This update covers 11 films with (010) faces, with the work function and density of states near the Fermi level of each calculated with LDA in GPAW. Before these calculations, we relaxed all structures with PBEsol.

```
crystal        crystal structure                     film  work function (eV)  DOS within 0.2 eV of the Fermi level (states/eV per atom)
CoNi3Si2(010)             P2_1/m                    7.3 Å                 5.3                                                        0.7
WMo(010)                    Cmmm                    8.9 Å                 5.0                                                        0.8
PdPtSiGe(010)             P2_1/m                    5.4 Å                 5.0                                                        0.5
TiMo(010)                   Cmmm                    6.9 Å                 4.9                                                        1.2
PdPtGe2(010)              Pmn2_1                   11.4 Å                 4.9                                                        0.3
TiGe2(010)                     –  11 Å, Ge at the surface                 4.8                                                        0.5
TiSiGe(010)                 C2/c                    4.2 Å                 4.8                                                        0.8
W3Si4Ge2(010)               Fmm2                   20.6 Å                 4.6                                                        0.4
HfWO4(010)                  Cmmm                    6.9 Å                 4.3                                                        0.7
Ti3MoCN(010)                Imm2                    4.2 Å                 3.8                                                        0.8
CaSn(010)                   Cmcm                   22.9 Å                 2.8                                                        0.5
```

The work function ranges from 2.8 eV for CaSn(010) up to 5.3 eV for CoNi3Si2(010). As far as this table goes, the density of states near the Fermi level and the work function look unrelated.